I've put the formation energy and mean nearest-neighbour distance of 10 crystals that contain palladium into the table below. The figures come from r2SCAN+rVV10 calculations run in the unnamed plane-wave code. I worked out the mean atomic mass from each formula, so it isn't a product of the calculations.

```
crystal	formation energy (eV/atom)	mean nearest-neighbour distance (Å)	mean atomic mass (u)
TiPdSi (P-62m)	-0.8523	2.502	60.8
HfPdSe4 (P2/m)	-0.8538	2.570	100.1
ZrPdSi2Ge2 (C2)	-0.1572	2.642	66.5
Ni7Cu4PdSn4 (Pmmm)	-0.0991	2.597	77.9
PdGeS3 (C2/m)	-0.4995	2.253	55.0
Fe2PdPt5 (I4/mmm)	-0.2721	2.735	149.2
PdC6 (P6/mmm)	0.2822	1.577	25.5
In3NiPd (P3m1)	-0.3774	2.683	101.9
NiPdSiGe (Pm)	-0.4200	2.352	66.5
NiPdB (P4/mbm)	-0.1354	2.113	58.6
```

The mean nearest-neighbour distance ranges from 1.577 Å for PdC6 up to 2.735 Å for Fe2PdPt5. On the whole, crystals with a higher mean atomic mass also have a larger mean nearest-neighbour distance, though not without exceptions. There are exceptions, such as HfPdSe4 compared with ZrPdSi2Ge2. The mean atomic mass is higher for HfPdSe4, at 100.1 u rather than 66.5 u, and yet the mean nearest-neighbour distance is smaller, at 2.570 Å rather than 2.642 Å.